**Exercise: surface energy, mean nearest-neighbour distance and maximum atomic spin moment for a set of films that contain antimony**

The values in the table were not taken from experiment but calculated with PBEsol in VASP: they gave the surface energy, mean nearest-neighbour distance and maximum atomic spin moment of 16 films that contain antimony.

| crystal | crystal structure | film | surface energy (J/m²) | mean nearest-neighbour distance (Å) | max. spin moment of an atom (μB) |
|---|---|---|---|---|---|
| MnCo2Sb(110) | Heusler | 4.2 Å | 1.67 | 2.4315 | 3.404 |
| Co2Sb(100) | P4/nmm | 5.6 Å | 1.54 | 2.4336 | 1.391 |
| FeSb(10-10) | NiAs type | 10.3 Å | 1.40 | 2.5124 | 1.661 |
| CrSb(11-20) | NiAs type | 5.9 Å | 1.34 | 2.6597 | 3.281 |
| Cr2SbAs(100) | Pmn2_1 | 7.3 Å | 1.33 | 2.4943 | 3.053 |
| CoSbS(100) | Pmn2_1 | 5.4 Å | 1.29 | 2.1977 | 0.528 |
| FeSb2(010) | Pnnm | 9.7 Å | 1.21 | 2.5233 | 1.780 |
| NaFe2Sb2(100) | I4/mmm | 3.5 Å | 0.82 | 2.5834 | 2.434 |
| CrSb2(101) | I4/mcm | 10.6 Å | 0.81 | 2.7059 | 2.730 |
| HoScSb2(11-20) | R-3m | 4.2 Å | 0.80 | 2.8810 | 3.527 |
| CeZnSbO(100) | P4/nmm | 8.2 Å | 0.80 | 2.4171 | 0.874 |
| CaMn2Sb2(11-20) | P-3m1 | 6.3 Å | 0.65 | 2.6302 | 2.936 |
| PrSbTe(100) | P4/nmm | 4.3 Å | 0.65 | 2.9978 | 1.987 |
| HoSb(110) | rock salt | 4.3 Å | 0.64 | 3.0171 | 3.577 |
| NaMnSb(100) | P4/nmm | 6.5 Å | 0.54 | 2.7210 | 3.093 |
| TiSbO3(11-20) | R3m | 5.6 Å | 0.18 | 1.9219 | 0.321 |

On the whole, the maximum atomic spin moment was larger where the mean nearest-neighbour distance was larger. One exception was PrSbTe(100). Its mean nearest-neighbour distance of 2.9978 Å was larger than the 2.4315 Å of MnCo2Sb(110), but its maximum atomic spin moment of 1.987 μB was smaller than the 3.404 μB of MnCo2Sb(110). A useful comparison was that of MnCo2Sb(110) with CeZnSbO(100). Their mean nearest-neighbour distances of 2.4315 Å and 2.4171 Å were almost equal, while their maximum atomic spin moments of 3.404 μB and 0.874 μB were not.